Table of mean nearest-neighbour distance, density and density of states near the Fermi level for crystals that contain zirconium

This table holds calculated mean nearest-neighbour distance, density and density of states near the Fermi level for 14 crystals that contain zirconium. The method is PBE, and the program is CP2K 2026.2. The column with the mean atomic mass needs no calculation. The formula fixes it.

| crystal | structure | mean nearest-neighbour distance (Å) | density (g/cm³) | mean atomic mass (u) | DOS within 0.2 eV of the Fermi level (states/eV per atom) |
|---|---|---|---|---|---|
| Zr4AlPb | P-6m2 | 2.9224 | 7.46 | 99.85 | 0.9 |
| ZrNbO4 | P4/mmm | 2.1822 | 6.36 | 41.35 | 0.8 |
| Zr3O | P6_322 | 2.2759 | 6.68 | 72.42 | 0.7 |
| ZrGe | rock salt | 2.7461 | 6.57 | 81.93 | 0.3 |
| Zr2NiPd | P4/mmm | 2.8245 | 8.10 | 86.89 | 1.2 |
| Zr2Ti3N5 | C2/m | 2.1439 | 6.10 | 39.61 | 0.4 |
| ZrSiGe | F222 | 2.7145 | 6.04 | 63.98 | 0.3 |
| ZrTi2MoSi4 | Pm | 2.5084 | 5.32 | 49.41 | 0.6 |
| ZrMoS2 | Pmm2 | 2.5485 | 6.40 | 62.82 | 0.6 |
| Zr2TaVSi4 | Pmmm | 2.6061 | 6.74 | 65.83 | 0.5 |
| ZrPtSi2 | Pmc2_1 | 2.5688 | 8.49 | 85.62 | 0.5 |
| ZrRu | CsCl type | 2.8407 | 9.05 | 96.15 | 0.3 |
| ZrTiSi3Ge | C2 | 2.6366 | 5.11 | 49.33 | 0.4 |
| Zr4Al2SbP | Pm | 2.6957 | 5.99 | 71.45 | 0.4 |

Crystals with a higher mean atomic mass mostly have a larger mean nearest-neighbour distance too. ZrTiSi3Ge and Zr3O are one counterexample. The mean atomic mass of Zr3O (72.42 u) is higher than that of ZrTiSi3Ge (49.33 u), but the mean nearest-neighbour distance of Zr3O (2.2759 Å) is smaller than that of ZrTiSi3Ge (2.6366 Å). The mean nearest-neighbour distance ranges from 2.1439 Å for Zr2Ti3N5 up to 2.9224 Å for Zr4AlPb.